Here are calculated elastic constant C13 and lattice parameter c for 9 crystals of space group R32. The calculations were done with PBE in the unnamed plane-wave code.

```
crystal	C13 (GPa)	c (Å)
AlGaO3	112.79	13.363
ScAlO3	116.46	13.702
YAlO3	111.72	13.941
GaInO3	106.31	14.106
YGaO3	108.42	14.464
TaInO3	85.21	14.531
YInO3	98.02	15.184
YTlO3	86.68	15.545
Sc4S3O3	76.11	16.307
```

Of all entries, ScAlO3 has the highest elastic constant C13, at 116.46 GPa, and Sc4S3O3 has the lowest, at 76.11 GPa. Crystals with a higher elastic constant C13 mostly have a smaller lattice parameter c, though not in every case. One case against the trend: for ScAlO3 the elastic constant C13 is 116.46 GPa and the lattice parameter c is 13.702 Å, for AlGaO3 the elastic constant C13 is 112.79 GPa and the lattice parameter c is 13.363 Å. The higher elastic constant C13 here comes with the larger lattice parameter c.